### Results for crystals that contain silicon: band gaps

For this part of the work we calculated the band gaps of 13 crystals that contain silicon, using HSE06 as implemented in VASP 6.6.1, and the results are collected in the table below. Before these calculations, the crystal structures had been relaxed with r2SCAN. No calculation stands behind the mean atomic mass, which we obtained from the formula of each crystal.

| crystal | band gap (eV) | mean atomic mass (u) |
|---|---|---|
| SiGe (NiAs type) | 0.000 | 50 |
| Zr2HfSiO8 (C222) | 5.024 | 43 |
| Si9Ge (R3m) | 1.115 | 33 |
| SiS2 (C222_1) | 3.773 | 31 |
| OsSi (P2_13) | 1.178 | 109 |
| MgSiAsP (I2_12_12_1) | 1.913 | 40 |
| PdSi2 (fluorite) | 0.000 | 54 |
| Cu2HgSiSe4 (I-42m) | 0.935 | 84 |
| Si3Sn (Fm-3m) | 0.000 | 51 |
| SiGe (Imm2) | 1.058 | 50 |
| Mg2TiSiO6 (R3) | 5.196 | 22 |
| Hf2NbSiC4 (P3m1) | 0.000 | 66 |
| SiGeO4 (Pmmm) | 5.220 | 27 |

- As the mean atomic mass becomes higher, the band gap generally becomes smaller, though a few crystals may depart from this pattern.
- The comparison between OsSi and SiGe (NiAs type) runs the other way. Although the mean atomic mass of OsSi is higher, at 109 u against 50 u, its band gap is larger, at 1.178 eV against 0.000 eV.
- Taking the mean band gap separately, we obtain 5.147 eV for the 3 crystals that contain oxygen and 0.997 eV for all others.